## Lattice parameter b, density and mean nearest-neighbour distance of crystals of space group Pm that contain germanium

Below are the lattice parameter b, density and mean nearest-neighbour distance of 10 crystals of space group Pm that contain germanium. None of these numbers are measured. They come from vdW-DF-cx calculations done in SIESTA. The mean atomic mass is listed for reference. It is fixed by the formula rather than computed.

| crystal | mean atomic mass (u) | b (Å) | density (g/cm³) | mean nearest-neighbour distance (Å) |
|---|---|---|---|---|
| InAg9AuGe | 112.94 | 4.1162 | 10.70 | 2.884 |
| Hf3TaSi3Ge | 109.16 | 3.7970 | 10.79 | 2.579 |
| NiPdIr2Ge4 | 105.01 | 3.6115 | 11.36 | 2.446 |
| ZrHf3Si3Ge | 97.95 | 3.7622 | 9.38 | 2.591 |
| TiIr3Si3Ge | 97.68 | 3.5372 | 10.71 | 2.437 |
| TaNb3Si3Ge | 77.07 | 3.3504 | 7.87 | 2.607 |
| Zr3TaSi3Ge | 76.44 | 3.7963 | 7.38 | 2.592 |
| Ni2IrSi2Ge | 73.07 | 3.3972 | 9.43 | 2.388 |
| TaV3Si3Ge | 61.33 | 3.0383 | 7.21 | 2.542 |
| Ti3TaSi3Ge | 60.18 | 3.6012 | 6.60 | 2.588 |

On the whole, the mean atomic mass rises along with the lattice parameter b: where the lattice parameter b is larger, the mean atomic mass is usually higher too. Ti3TaSi3Ge goes against this. Its lattice parameter b is larger than that of TaNb3Si3Ge (3.6012 Å against 3.3504 Å), yet its mean atomic mass is lower (60.18 u against 77.07 u). Zr3TaSi3Ge and NiPdIr2Ge4 are another exception: Zr3TaSi3Ge has the larger lattice parameter b of the two (3.7963 Å against 3.6115 Å), yet its mean atomic mass is lower, at 76.44 u compared with 105.01 u for NiPdIr2Ge4. In Ti3TaSi3Ge 3.6012 Å, Zr3TaSi3Ge 3.7963 Å, Hf3TaSi3Ge 3.7970 Å, where only one element moves down its group, the lattice parameter b goes up at each step. ZrHf3Si3Ge and Zr3TaSi3Ge have nearly the same lattice parameter b (3.7622 Å and 3.7963 Å), but their mean atomic masses differ clearly, at 97.95 u and 76.44 u.